## Calculated density and lattice parameter a for crystals of the CsCl type

MACE-MPA-0 calculations in MACE gave the density and lattice parameter a listed here for 16 crystals of the CsCl type.

| crystal | density (g/cm³) | a (Å) |
|---|---|---|
| HfV | 10.498 | 3.31 |
| TiNb | 6.640 | 3.28 |
| ZrNi | 7.415 | 3.23 |
| AlSb | 5.598 | 3.53 |
| ErMg | 5.967 | 3.76 |
| NiRu | 10.617 | 2.92 |
| ScPt | 11.137 | 3.30 |
| AuPd | 14.928 | 3.23 |
| InBr | 4.809 | 4.07 |
| InGe | 6.772 | 3.58 |
| ZrSi | 5.350 | 3.33 |
| ScRh | 7.316 | 3.23 |
| NiAu | 14.660 | 3.07 |
| MgTa | 9.198 | 3.33 |
| PtIr | 20.561 | 3.15 |
| RbBr | 3.738 | 4.19 |

At the top of the range in lattice parameter a stood RbBr with 4.19 Å, and at the bottom NiRu with 2.92 Å. A tendency showed between density and lattice parameter a: as one rose, the other mostly fell. MgTa and TiNb did not fit the tendency. MgTa had the higher density, 9.198 g/cm³ against 6.640 g/cm³, and still the larger lattice parameter a, 3.33 Å against 3.28 Å. Crystals that contain nickel, 3 in all, averaged 3.07 Å in lattice parameter a, against 3.48 Å for the remaining ones.